Recorded below are the density of states near the Fermi level and volume per atom of 10 crystals of two elements. Every value was calculated with TPSS using VASP.

| crystal | structure | DOS within 0.2 eV of the Fermi level (states/eV per atom) | volume per atom (Å³) |
|---|---|---|---|
| TiH | P4_2/mmc | 0.56 | 9.8 |
| ZnPt | P2_13 | 0.40 | 14.5 |
| Ti3Zn | Cu3Au type | 1.09 | 15.6 |
| GePb | zinc blende | 0.18 | 33.1 |
| CdO | rock salt | 0.04 | 13.3 |
| VN | zinc blende | 1.15 | 11.0 |
| Si2Sn | P-3m1 | 0.31 | 24.2 |
| BaSi2 | CdI2 type | 0.35 | 25.1 |
| NbN | WC type | 0.10 | 10.9 |
| CaAl2 | cubic Laves | 0.46 | 21.2 |

Ordering the crystals by volume per atom does not bring the density of states near the Fermi level into any recognisable order.